Calculated density, mean nearest-neighbour distance and formation energy of crystals of space group Pmma

For 11 crystals of space group Pmma, the density, mean nearest-neighbour distance and formation energy were calculated with MACE-MPA-0, using MACE, and the results are collected in the table. Mean atomic masses were worked out from the formulas and do not depend on the method of calculation.

```
crystal	density (g/cm³)	mean atomic mass (u)	mean nearest-neighbour distance (Å)	formation energy (eV/atom)
MgHfAl2O6	6.0	35.28	1.927	-3.130
TiAu	11.9	122.42	2.840	-0.366
ScAl2GaO6	4.6	26.46	1.890	-2.876
PtMo	15.9	145.52	2.722	-0.333
MnFe3	8.1	55.62	2.448	0.050
PdPt3SiGe	14.4	132.06	2.519	-0.417
InCu3O2	6.0	56.24	1.933	-0.489
CoMo	10.0	77.44	2.568	0.046
ZrPtSi2	8.6	85.62	2.562	-0.689
ZnGeSnO4	5.6	45.82	2.067	-1.449
InNi2Sb	8.3	88.49	2.597	-0.178
```

In most pairs of crystals, the one with the larger mean nearest-neighbour distance also has the higher mean atomic mass. The mean nearest-neighbour distance of CoMo is larger than that of PdPt3SiGe, 2.568 Å compared with 2.519 Å, and still its mean atomic mass is lower: 77.44 u for CoMo, 132.06 u for PdPt3SiGe. The largest mean nearest-neighbour distance in this set belongs to TiAu (2.840 Å) and the smallest to ScAl2GaO6 (1.890 Å).